Calculated surface energy, density of states near the Fermi level and work function for 7 films that contain titanium are tabulated here. Method: PBE, program: Quantum ESPRESSO 7.5.

| crystal | crystal structure | film | surface energy (J/m²) | DOS within 0.2 eV of the Fermi level (states/eV per atom) | work function (eV) |
|---|---|---|---|---|---|
| TiCoSi(001) | Pnma | 13.8 Å | 2.7 | 1.046 | 3.74 |
| Ti2O(11-20) | CdI2 type | 8.9 Å | 2.1 | 0.793 | 3.18 |
| TiMoN(100) | I-4m2 | 8.5 Å | 1.8 | 0.750 | 3.72 |
| TiTaN(100) | Cmmm | 14.0 Å | 2.3 | 0.709 | 3.47 |
| HfTiC2(10-10) | R-3m | 5.5 Å | 3.8 | 0.657 | 3.95 |
| TiVSi3Ge(100) | C2 | 8.3 Å | 1.7 | 0.633 | 4.28 |
| TiWO4(100) | Cmmm | 10.0 Å | 0.9 | 0.485 | 4.67 |

Crystals with a larger work function mostly have a lower density of states near the Fermi level. TiCoSi(001) and TiTaN(100) run against this: TiCoSi(001) has the larger work function (3.74 eV against 3.47 eV), yet its density of states near the Fermi level is higher, 1.046 states/eV per atom against 0.709 states/eV per atom. The work function of TiCoSi(001) is 3.74 eV, that of TiMoN(100) is 3.72 eV, nearly the same. The density of states near the Fermi level is 1.046 states/eV per atom for TiCoSi(001) but 0.750 states/eV per atom for TiMoN(100).